# Table of band gaps for crystals that contain oxygen

Here the calculated band gaps are shown for 15 crystals that contain oxygen. The values come from LDA calculations carried out in Quantum ESPRESSO. The calculations start from structures that were relaxed earlier with PBE. The mean atomic mass in the table is not a result of the calculations. It follows directly from the chemical formula.

| crystal | structure | band gap (eV) | mean atomic mass (u) |
|---|---|---|---|
| ZrSO | P2_13 | 2.314 | 46.4 |
| Ta3SbO10 | Amm2 | 2.855 | 58.9 |
| La2YTi3O9 | P-3m1 | 0.000 | 43.6 |
| Hf3TiO8 | C2/m | 2.419 | 59.3 |
| CrO2 | P4_2/mnm | 0.000 | 28.0 |
| Sr2ZrNbO6 | I4/m | 0.000 | 45.5 |
| Ba3Hf2TaO9 | P4/mmm | 0.000 | 72.9 |
| Li8RhO6 | P6_3cm | 0.000 | 17.0 |
| SrSn2PbO6 | I-42m | 1.262 | 62.8 |
| HfSn3O8 | P2/m | 1.226 | 55.2 |
| GeO2 | R32 | 3.040 | 34.9 |
| Ba3Cr2O8 | R-3m | 0.000 | 49.5 |
| Ti2N2O | Cmc2_1 | 2.000 | 27.9 |
| SiGe2SnO8 | P-1 | 1.374 | 35.0 |
| Ti2O3 | R-3m | 0.445 | 28.7 |

A similar mean atomic mass does not mean a similar band gap here. The mean atomic mass is 34.9 u for GeO2 and 35.0 u for SiGe2SnO8, while the band gap is 3.040 eV and 1.374 eV. In this table, the mean atomic mass and the band gap show no clear relation to each other. The calculations describe the crystals as given, but they do not establish that all of them can be made. Some have so far existed only on paper.